# Survey of volume per atom and formation energy in crystals of space group P6_3/mmc that contain arsenic

Using VASP 6.6.1 with PBE, we computed the volume per atom and formation energy for a set of 10 crystals of space group P6_3/mmc that contain arsenic, listed in the table that follows. The mean atomic mass in the table is not a calculated result but follows directly from each formula.

```
crystal      volume per atom (Å³)  mean atomic mass (u)  formation energy (eV/atom)
NaAgAs                      20.10                    69                      -0.154
NaCuAs                      21.00                    54                      -0.216
NaAuAs                      23.64                    98                      -0.303
Hf3Ti6Fe4As                 16.20                    80                      -0.305
SrFe9As3P2                  14.12                    58                      -0.333
SrCo3Ni6As5                 14.53                    66                      -0.397
Pr2CrSbAs                   26.86                   106                      -0.767
Ba3BiAs                     44.26                   139                      -0.834
TiAs                        17.46                    61                      -0.924
Pr2NiAs2                    23.25                    98                      -1.202
```

Among these crystals, Ba3BiAs has the largest volume per atom, at 44.26 Å³, while SrFe9As3P2 has the smallest volume per atom, at 14.12 Å³. The volume per atom and the mean atomic mass follow each other fairly well. A larger volume per atom usually means a higher mean atomic mass. An exception to this trend shows up with NaCuAs and Hf3Ti6Fe4As. Although NaCuAs has the larger volume per atom of the two (21.00 Å³ against 16.20 Å³), its mean atomic mass is lower, at 54 u against 80 u. Moving down a group does not change the volume per atom in one direction here: NaCuAs 21.00 Å³, NaAgAs 20.10 Å³, NaAuAs 23.64 Å³.